Distance to the site's neighbours and change in volume per atom in a set of point defects in crystals that contain silicon

What follows is a table of 12 point defects in crystals that contain silicon with their distance to the site's neighbours and change in volume per atom. None of the values is measured. All were calculated at the PET-OMat-S level using UPET.

```
crystal     crystal structure                      defect  mean distance to neighbours (Å)  change in volume (%)
Si3C2                     R3m                     6.25% B                           1.6803                   1.0
Si3SnO8                  Immm  Ga-doped, cell of 48 atoms                           1.9777                   2.4
WSiC2                    P3m1   B-doped, cell of 32 atoms                           2.0462                   1.1
Si4PbC5                   R3m  Ga-doped, cell of 40 atoms                           2.0476                   1.0
Si3C                     R-3m                     4.17% P                           2.0512                   0.3
CoSi                    P2_13                    12.5% Fe                           2.5341                   0.1
Si3Ge10Sn3               Imm2  As-doped, cell of 32 atoms                           2.5697                  -1.1
SiGe7                    P3m1  In-doped, cell of 32 atoms                           2.5985                   1.5
PdPtSiGe               Pmn2_1                      25% Ga                           2.6984                  -0.4
Ti4Si7Ge                   C2                    14.3% Al                           2.7188                   1.7
NbSi2                  P6_222                    5.56% As                           2.9012                   0.6
HfTaSi                   Amm2                       25% Y                           2.9678                   3.2
```

We see no systematic link between the change in volume per atom and the distance to the site's neighbours among these crystals. Grouping by whether they contain carbon, we find a mean distance to the site's neighbours of 1.9563 Å for the 4 that do and 2.6208 Å for those that do not. The largest distance to the site's neighbours in the table belongs to HfTaSi with 25% Y, at 2.9678 Å, and the smallest to Si3C2 with 6.25% B, at 1.6803 Å.